Distance to the site's neighbours and maximum atomic spin moment calculated for point defects in crystals that contain titanium

All values of distance to the site's neighbours and maximum atomic spin moment in this table come from PBEsol calculations performed with VASP on 12 point defects in crystals that contain titanium.

| crystal | crystal structure | defect | mean distance to neighbours (Å) | max. spin moment of an atom (μB) |
|---|---|---|---|---|
| TiAl4Ag2Mo | P4/mmm | W-doped, cell of 32 atoms | 2.6724 | 0.930 |
| TiTaO4 | Cmmm | Bi-doped, −1% biaxial strain in the (100) plane, cell of 24 atoms | 2.2305 | 0.125 |
| HfTiC2 | P4/mmm | 25% Mn | 2.2053 | 2.374 |
| Ti2Al3Co | P4mm | 16.7% Zn | 2.8354 | 0.294 |
| TiGeO3 | – | Li-doped, sheet, cell of 30 atoms | 1.9126 | 0.299 |
| YTiSi | P4/nmm | 12.5% V | 2.6982 | 0.175 |
| BaTiB2O6 | R-3 | Sb-doped, cell of 40 atoms | 2.0935 | 0.255 |
| Zr2HfTiO8 | C222 | 4.17% N | 2.1121 | 0.472 |
| TiCo | CsCl type | Zr-doped, cell of 32 atoms | 2.6327 | 0.687 |
| TiO2 | P6_222 | 16.7% Br | 2.5130 | 0.364 |
| BaTiO3 | Amm2 | As-doped, cell of 40 atoms | 2.3570 | 0.336 |
| BaSrTi2O6 | Pm | 12.5% V | 1.9347 | 0.720 |

Here the distance to the site's neighbours and the maximum atomic spin moment appear to be largely unrelated. Splitting the table into the 7 crystals that contain oxygen and the rest gives mean values of distance to the site's neighbours of 2.1648 Å and 2.6088 Å, respectively. With 2.8354 Å, Ti2Al3Co with 16.7% Zn shows the largest distance to the site's neighbours in the table, while the smallest distance to the site's neighbours, 1.9126 Å, belongs to Li-doped TiGeO3.